Shear modulus, elastic constant C12 and mean nearest-neighbour distance of crystals of three elements, calculated values

Calculated shear modulus, elastic constant C12 and mean nearest-neighbour distance of 12 crystals of three elements are collected in the table. All values were obtained with PET-MAD-S 1.6 in UPET 0.3.1.

```
crystal                     shear modulus (GPa)  C12 (GPa)  mean nearest-neighbour distance (Å)
Mg4Bi2O9 (P-3c1)                           78.0      99.96                               2.0579
CsScBr3 (cubic perovskite)                 16.3      14.91                               2.9413
Ga5Sb4N (I-4)                              35.7      34.11                               2.3147
CsW2S6 (Fd-3m)                             43.1      51.47                               2.5143
ScAlN2 (P-4m2)                             68.4      60.37                               1.9669
TaAl6Cu (P4/mmm)                           53.8      84.55                               2.7388
ScTiN2 (R-3m)                             170.2     114.36                               2.1598
WSiGe (P4/nmm)                            151.8     114.22                               2.5953
Zr4SeS7 (R3m)                              28.3      23.37                               2.5835
Ba2AuP (Heusler)                           22.3      19.53                               3.4109
LiIn2Pd (Heusler)                          30.1      64.74                               2.8399
LiZrPb2 (P4/nmm)                           36.4      62.70                               2.9223
```

ScTiN2 has the highest elastic constant C12 in the table, and CsScBr3 has the lowest elastic constant C12. Crystals with a higher elastic constant C12 tend to have a higher shear modulus as well. LiIn2Pd departs from this trend. Its elastic constant C12 is higher than that of CsW2S6 (64.74 GPa against 51.47 GPa), yet its shear modulus is lower (30.1 GPa against 43.1 GPa).